PET-OMat-S calculations in UPET supply the elastic constant C13 and density for the 10 crystals of space group I-4m2 of this table.

\begin{tabular}{lrr}
\hline
crystal & C13 (GPa) & density (g/cm³) \\
\hline
Ta4CN2 & 149.00 & 14.93 \\
NiCu2Ag & 125.89 & 9.41 \\
Mg2BiSbN4 & 89.84 & 7.10 \\
ZrHfO4 & 132.33 & 6.43 \\
BaNbMnAs2 & 40.22 & 6.29 \\
Al2InSb2N & 61.56 & 5.15 \\
Ga3SbP2 & 44.06 & 4.58 \\
Al2GaSb3 & 34.99 & 4.49 \\
Al3Ga2SbAs4 & 43.13 & 4.28 \\
Mg3Se2S & 41.40 & 2.84 \\
\hline
\end{tabular}

At 14.93 g/cm³, the density of Ta4CN2 is the highest in the table. That of Mg3Se2S, at 2.84 g/cm³, is the lowest. Where the density is higher, the elastic constant C13 is usually higher as well. One exception is BaNbMnAs2. It has a higher density than Ga3SbP2, 6.29 g/cm³ against 4.58 g/cm³, but a lower elastic constant C13, 40.22 GPa against 44.06 GPa.